# Crystals of space group C222_1: band gap and formation energy

The table below gives the band gap and formation energy of 17 crystals of space group C222_1, calculated with PBEsol in GPAW 26.7.0. The column of mean atomic mass follows directly from each formula rather than from the calculations.

```
crystal    mean atomic mass (u)  band gap (eV)  formation energy (eV/atom)
SiCO4                      17.3           6.40                      −1.856
Si3GeC2                    30.2           0.23                       0.167
Fe3CoB4                    33.7           0.00                      −0.420
TaAl3O7                    34.0           2.85                      −2.614
Al3AsP2                    36.3           1.37                      −0.526
Si4GeSn                    50.6           0.32                       0.079
LuSc2TaO7                  50.7           3.36                      −3.385
Y3TaO7                     50.9           3.49                      −3.499
CsLaSi4                    64.0           0.00                      −0.168
Ba2Si3Ge                   71.9           0.00                      −0.432
Ga3SbAs2                   80.1           0.22                      −0.235
Zn3Te2Se                   88.4           1.17                      −0.479
AlGa2Sb3                   88.6           0.50                      −0.130
TlFeNiTeS                  95.7           0.00                      −0.228
Ga2InSb3                  103.3           0.00                      −0.112
AlIn2Sb3                  103.7           0.24                      −0.097
MgZnHgTe3                 112.2           0.87                      −0.447
```

- Where the band gap is larger, the formation energy is generally lower.
- One departure from the tendency involves Si4GeSn and Fe3CoB4. Although Si4GeSn has the larger band gap of the two, at 0.32 eV against 0.00 eV, its formation energy of 0.079 eV/atom is higher than the −0.420 eV/atom of Fe3CoB4.
- The comparison of AlGa2Sb3 with Ba2Si3Ge gives a further exception. The band gap is 0.50 eV for AlGa2Sb3 and 0.00 eV for Ba2Si3Ge, so AlGa2Sb3 has the larger band gap, yet its formation energy of −0.130 eV/atom is higher than the value of −0.432 eV/atom for Ba2Si3Ge.
- Of the crystals listed, 4 contain oxygen. Their mean band gap is 4.03 eV, compared with 0.38 eV for the others.

With PBEsol, calculated band gaps tend to fall below the measured values. Not all of the crystals considered here are necessarily obtainable in practice, as calculations of this kind cannot show that. Some are purely hypothetical.